**Calculated maximum shift of a host atom and density of states near the Fermi level of point defects in crystals that contain titanium**

For 14 point defects in crystals that contain titanium, the maximum shift of a host atom and density of states near the Fermi level were calculated with r2SCAN using the unnamed code, and the results are given in the table.

| crystal | crystal structure | defect | max. shift of a host atom (Å) | DOS within 0.4 eV of the Fermi level (states/eV per atom) |
|---|---|---|---|---|
| HfTi2WO8 | Pmm2 | Hf-on-Ti antisite (site 2 of 2), cell of 24 atoms | 0.35 | 0.13 |
| TiWSi3C5 | P3m1 | Si vacancy (site 3 of 3), cell of 39 atoms | 0.27 | 0.27 |
| TiNbC2 | P4/mmm | Ti-on-Nb antisite, cell of 32 atoms | 0.02 | 0.28 |
| Ti2CoNiSi8 | Cmmm | Ni interstitial, cell of 25 atoms | 0.09 | 0.32 |
| Hf2Ti3CN4 | R-3m | Ti vacancy (site 2 of 2), cell of 39 atoms | 0.09 | 0.35 |
| ZrHfTi4N6 | C2/m | Hf-on-Ti antisite (site 1 of 2), cell of 24 atoms | 0.05 | 0.37 |
| Zr2HfTiSi4 | Pm | Ti vacancy, cell of 31 atoms | 0.06 | 0.38 |
| ZrHf2TiN4 | C2/m | Ti-on-Zr antisite, cell of 32 atoms | 0.05 | 0.38 |
| HfTiSi4 | F222 | Si vacancy (14-fold site), cell of 35 atoms | 0.30 | 0.38 |
| ZrHf2Ti2N5 | C2/m | N vacancy (next to 3 Hf, 2 Ti and 1 Zr), cell of 29 atoms | 0.13 | 0.40 |
| Zr2TiTe6 | – | Te vacancy (next to 2 Ti and 1 Zr), sheet, cell of 26 atoms | 0.40 | 0.47 |
| TiAl2Ag | P4/mmm | Ag vacancy, cell of 31 atoms | 0.05 | 0.47 |
| TiTaC | Imma | C vacancy (next to 2 Ta and 4 Ti), cell of 23 atoms | 0.13 | 0.66 |
| Ti6Ga2C | P4/mmm | C interstitial, cell of 37 atoms | 0.15 | 0.82 |

The maximum shift of a host atom is largest for the Te vacancy in Zr2TiTe6 (0.40 Å) and smallest for the Ti-on-Nb antisite in TiNbC2 (0.02 Å). For the crystals considered here, maximum shift of a host atom and density of states near the Fermi level vary largely independently of each other.